Calculations with PBEsol in the unnamed plane-wave code supply the volume per atom, minimum direct gap and density of 8 crystals that contain zirconium, which the following table sets side by side. The mean atomic mass is simple arithmetic on the formula, not an output of the calculations.

```
crystal     structure  volume per atom (Å³)  mean atomic mass (u)  minimum direct gap (eV)  density (g/cm³)
ZrSi5C6          P3m1                11.213                 25.31                     0.99              3.7
BaSc2ZrO6      P4/mmm                12.681                 41.45                     1.35              5.4
Zr2SN2       P6_3/mmc                14.224                 48.50                     1.57              5.7
Ce3ZrO8          C2/m                12.525                 53.30                     2.05              7.1
ZrSiGe2O6        Pmm2                12.141                 36.06                     2.25              4.9
ZrSnPb2O6      P4/mmm                13.863                 72.03                     2.38              8.6
BaSrZrTiO6       Pmm2                13.424                 46.00                     2.82              5.7
ZrHfSi2O8        C222                11.324                 37.82                     3.66              5.5
```

Where the density is higher, the mean atomic mass tends to be higher too. With a density of 5.5 g/cm³, ZrHfSi2O8 outranks BaSc2ZrO6 at 5.4 g/cm³. Its mean atomic mass, however, comes out lower: 37.82 u for ZrHfSi2O8 against 41.45 u for BaSc2ZrO6.